The volume per atom and density of states near the Fermi level of 18 crystals that contain lanthanum were calculated with WC in Quantum ESPRESSO 7.5 and are listed below. No calculation is needed for the mean atomic mass, which follows from the formula.

| crystal | structure | volume per atom (Å³) | DOS within 0.2 eV of the Fermi level (states/eV per atom) | mean atomic mass (u) |
|---|---|---|---|---|
| LaNiC2 | Amm2 | 13.6 | 0.525 | 55 |
| LaNi2B2C | I4/mmm | 11.4 | 0.373 | 48 |
| LaCuO3 | cubic perovskite | 11.2 | 0.223 | 50 |
| LaZn | CsCl type | 25.1 | 1.006 | 102 |
| La3ScO | Pm-3m | 25.6 | 0.890 | 96 |
| LaRh3B | Pm-3m | 15.2 | 0.734 | 92 |
| LaSe | rock salt | 27.4 | 0.573 | 109 |
| LaTi2BiO6 | R32 | 12.0 | 0.410 | 54 |
| LaRu2BiO6 | R32 | 12.1 | 0.616 | 65 |
| LaAu2 | P6/mmm | 23.4 | 0.799 | 178 |
| LaIn3 | Cu3Au type | 26.2 | 0.524 | 121 |
| La3GaO | Pm-3m | 24.2 | 0.629 | 100 |
| LaGa2 | P6/mmm | 23.2 | 0.560 | 93 |
| LaPd5 | P6/mmm | 18.1 | 0.834 | 112 |
| LaAg2 | P6/mmm | 23.4 | 0.897 | 118 |
| La2CuO4 | I4/mmm | 14.1 | 0.124 | 58 |
| LaAg | CsCl type | 26.5 | 1.066 | 123 |
| LaCu2 | P6/mmm | 19.8 | 0.603 | 89 |

The highest density of states near the Fermi level belongs to LaAg, at 1.066 states/eV per atom. The lowest belongs to La2CuO4, at 0.124 states/eV per atom. In most cases, the crystal with the higher density of states near the Fermi level also has the higher mean atomic mass.

LaRh3B and LaIn3 go against this. LaRh3B has the higher density of states near the Fermi level (0.734 states/eV per atom against 0.524 states/eV per atom), yet its mean atomic mass is lower: 92 u against 121 u. Likewise, LaZn has a higher density of states near the Fermi level than LaAu2 (1.006 states/eV per atom compared with 0.799 states/eV per atom), whereas its mean atomic mass is lower (102 u compared with 178 u). Down the group, the density of states near the Fermi level has no steady direction: LaCu2 0.603 states/eV per atom, LaAg2 0.897 states/eV per atom, LaAu2 0.799 states/eV per atom. The density of states near the Fermi level of LaNiC2, 0.525 states/eV per atom, is close to that of LaIn3, 0.524 states/eV per atom. Their mean atomic masses, 55 u and 121 u, are not.

Some of these crystals exist only on paper, and calculations of this kind do not show which of them can be made.